Table of minimum optical phonon frequency, mean nearest-neighbour distance and maximum zone-centre phonon frequency without LO shift for crystals that contain cadmium

Listed here are minimum optical phonon frequency, mean nearest-neighbour distance and maximum zone-centre phonon frequency without LO shift for 10 crystals that contain cadmium. They were obtained from calculations with the chgnet package at the CHGNet 0.3.0 level. The mean atomic mass requires no calculation beyond the formula of each crystal.

```
crystal                   min. optical phonon at Γ (cm⁻¹)  mean nearest-neighbour distance (Å)  mean atomic mass (u)  max. phonon at Γ, no LO shift (cm⁻¹)
Cd2TeS (P4/mmm)                                    -111.5                                 2.91                    96                                    98
KCdI3 (cubic perovskite)                            -41.3                                 3.25                   106                                    86
CdS (P6_3mc)                                         23.1                                 2.57                    72                                   238
Cd5CoO6 (P3m1)                                       30.2                                 2.16                    60                                   439
CdS (wurtzite)                                       31.0                                 2.57                    72                                   240
MgCd2CuO4 (R3m)                                      34.7                                 2.04                    47                                   500
ZnCdGeO4 (Pmc2_1)                                    50.2                                 2.01                    45                                   627
CdCo4HgO8 (F-43m)                                    56.4                                 1.99                    48                                   544
Li2ZnCdP2 (P-4m2)                                    56.5                                 2.55                    42                                   305
CdNiO2 (R-3m)                                        87.0                                 2.21                    51                                   398
```

The largest mean nearest-neighbour distance in the table belongs to KCdI3 (3.25 Å), the smallest to CdCo4HgO8 (1.99 Å). Crystals with a higher maximum zone-centre phonon frequency without LO shift tend to have a smaller mean nearest-neighbour distance, though not in every case. ZnCdGeO4 and CdCo4HgO8 do not follow this tendency. ZnCdGeO4 has the higher maximum zone-centre phonon frequency without LO shift (627 cm⁻¹ against 544 cm⁻¹), but its mean nearest-neighbour distance (2.01 Å) is larger than that of CdCo4HgO8 (1.99 Å). Where the table lists a negative phonon frequency, that frequency is imaginary, and the corresponding structure is not stable in this form.